Poisson's ratio, density and Young's modulus of crystals of four elements

The table below lists the Poisson's ratio, density and Young's modulus of 7 crystals of four elements, which we calculate with PBEsol in Quantum ESPRESSO. The formula gives the mean atomic mass, so no calculation enters it.

| crystal | mean atomic mass (u) | Poisson's ratio | density (g/cm³) | Young's modulus (GPa) |
|---|---|---|---|---|
| ZnCd2HgSe4 (P-4m2) | 100.83 | 0.360 | 6.24 | 46 |
| Na3YIn2S6 (C2/m) | 48.32 | 0.254 | 3.78 | 73 |
| Ca6Sb2AsN (Fm-3m) | 57.29 | 0.221 | 3.60 | 82 |
| Y4AsPS3 (P-6m2) | 61.97 | 0.301 | 4.28 | 85 |
| CaCdC2O6 (R-3) | 27.25 | 0.338 | 3.83 | 88 |
| Ca2WMoO8 (I-4) | 40.66 | 0.317 | 5.29 | 91 |
| AlGa2SbP2 (Cm) | 58.36 | 0.256 | 4.26 | 106 |

Of all crystals in the table, ZnCd2HgSe4 has the highest Poisson's ratio (0.360) and Ca6Sb2AsN the lowest (0.221). Crystals with a higher density mostly have a higher Poisson's ratio as well. Compare Y4AsPS3 with CaCdC2O6: Y4AsPS3 has the higher density, 4.28 g/cm³ against 3.83 g/cm³, while its Poisson's ratio of 0.301 is lower than the 0.338 of CaCdC2O6. Na3YIn2S6 and CaCdC2O6 have nearly the same density (3.78 g/cm³ and 3.83 g/cm³), but clearly different Poisson's ratios (0.254 and 0.338).